The table lists shortest interatomic distances for 16 crystals of two elements, calculated with r2SCAN in the unnamed code. Unlike the other columns, the mean atomic mass does not come from the calculations but from the formula.

```json
[
  {"crystal": "GeO2", "structure": "P3_121", "mean atomic mass (u)": 35, "shortest distance (Å)": 1.74},
  {"crystal": "TeO2", "structure": "P2_12_12_1", "mean atomic mass (u)": 53, "shortest distance (Å)": 1.88},
  {"crystal": "HfO2", "structure": "P2_1/c", "mean atomic mass (u)": 70, "shortest distance (Å)": 2.04},
  {"crystal": "BaS3", "structure": "P-42_1m", "mean atomic mass (u)": 58, "shortest distance (Å)": 2.08},
  {"crystal": "SiSe2", "structure": "Ibam", "mean atomic mass (u)": 62, "shortest distance (Å)": 2.28},
  {"crystal": "TiP", "structure": "zinc blende", "mean atomic mass (u)": 39, "shortest distance (Å)": 2.40},
  {"crystal": "MoP", "structure": "P-6m2", "mean atomic mass (u)": 63, "shortest distance (Å)": 2.45},
  {"crystal": "FeCo", "structure": "CsCl type", "mean atomic mass (u)": 57, "shortest distance (Å)": 2.46},
  {"crystal": "PdGe", "structure": "Pnma", "mean atomic mass (u)": 90, "shortest distance (Å)": 2.50},
  {"crystal": "GaAs", "structure": "rock salt", "mean atomic mass (u)": 72, "shortest distance (Å)": 2.66},
  {"crystal": "YbSi2", "structure": "fluorite", "mean atomic mass (u)": 76, "shortest distance (Å)": 2.79},
  {"crystal": "YP", "structure": "rock salt", "mean atomic mass (u)": 60, "shortest distance (Å)": 2.84},
  {"crystal": "PbS", "structure": "rock salt", "mean atomic mass (u)": 120, "shortest distance (Å)": 2.99},
  {"crystal": "SnSe", "structure": "rock salt", "mean atomic mass (u)": 99, "shortest distance (Å)": 3.01},
  {"crystal": "InSb", "structure": "rock salt", "mean atomic mass (u)": 118, "shortest distance (Å)": 3.04},
  {"crystal": "LaP", "structure": "CsCl type", "mean atomic mass (u)": 85, "shortest distance (Å)": 3.16}
]
```

Shortest interatomic distance and mean atomic mass tend to move together here. Crystals with a larger shortest interatomic distance mostly show a higher mean atomic mass. Compared with HfO2, FeCo has a larger shortest interatomic distance (2.46 Å against 2.04 Å) but a lower mean atomic mass (57 u against 70 u), contrary to the tendency. The mean shortest interatomic distance is 1.89 Å among the 3 crystals that contain oxygen and 2.67 Å among the rest.